**Calculated density and volume per atom of crystals that contain molybdenum**

Listed: density and volume per atom of 10 crystals that contain molybdenum, computed with MACE-MPA-0 in MACE. The mean atomic mass is not a calculated result. It follows from the formula.

```
crystal      structure  density (g/cm³)  mean atomic mass (u)  volume per atom (Å³)
TaWMo             Fmm2           15.319                   154                 16.65
YTaW3Mo            R3m           13.666                   153                 18.58
Pd4Mo             R-3m           11.277                   104                 15.36
HfNbMo2N4       P4/mmm            9.746                    65                 11.06
HfCrMoN3          I4mm            9.536                    61                 10.69
Nb2Mo3            C2/m            9.487                    95                 16.58
TiMo2             Fmmm            8.383                    80                 15.83
Zr2NbMoC4         C2/m            7.323                    52                 11.89
VCo2MoSi2        P-4m2            6.324                    53                 14.04
ZrTaAl12WMo       Pmm2            5.917                    55                 15.36
```

A tendency is seen: as the volume per atom rises, the mean atomic mass mostly rises with it. The trend is not followed by Zr2NbMoC4 and HfCrMoN3. The volume per atom of Zr2NbMoC4 is larger (11.89 Å³, against 10.69 Å³ for HfCrMoN3), while the mean atomic mass of Zr2NbMoC4, at 52 u, is lower than the 61 u of HfCrMoN3. Similar volume per atom does not imply similar mean atomic mass, as shown by TaWMo (16.65 Å³, 154 u) and Nb2Mo3 (16.58 Å³, 95 u). A mean volume per atom of 16.86 Å³ is found for the 3 crystals that contain tantalum, against 13.64 Å³ for the rest. Whether each of these crystals can be made is not shown by such calculations, and some are known only on paper.